Below you will find 8 crystals that contain germanium. Their bulk modulus, density, shear modulus and longitudinal speed of sound were computed with PET-OMAD-S in UPET.

| crystal | structure | bulk modulus (GPa) | density (g/cm³) | shear modulus (GPa) | longitudinal speed of sound (km/s) |
|---|---|---|---|---|---|
| Hf2Si4Ge3C3 | P3m1 | 109 | 5.8 | 30.54 | 5.1 |
| Ti3NbSi2Ge2 | Pmm2 | 142 | 5.9 | 73.19 | 6.4 |
| Si5GeSnPb | Cm | 65 | 4.7 | 31.21 | 4.8 |
| NbW2Si4Ge2 | C2/m | 186 | 9.3 | 140.74 | 6.3 |
| RbGeI3 | cubic perovskite | 20 | 4.6 | 12.05 | 2.8 |
| MgCu2GeSe4 | I-4 | 62 | 5.0 | 22.83 | 4.3 |
| W4SiGe7 | Imm2 | 190 | 12.0 | 142.07 | 5.6 |
| PdPtSiGe | Pmc2_1 | 158 | 10.9 | 52.90 | 4.6 |

If you compare pairs of crystals, the one with the higher bulk modulus mostly also has the higher density. Compare Si5GeSnPb with MgCu2GeSe4: Si5GeSnPb has a higher bulk modulus (65 GPa versus 62 GPa), and still its density of 4.7 g/cm³ is lower than the 5.0 g/cm³ of MgCu2GeSe4. W4SiGe7 comes out on top in density, at 12.0 g/cm³, while RbGeI3 sits at the bottom with 4.6 g/cm³.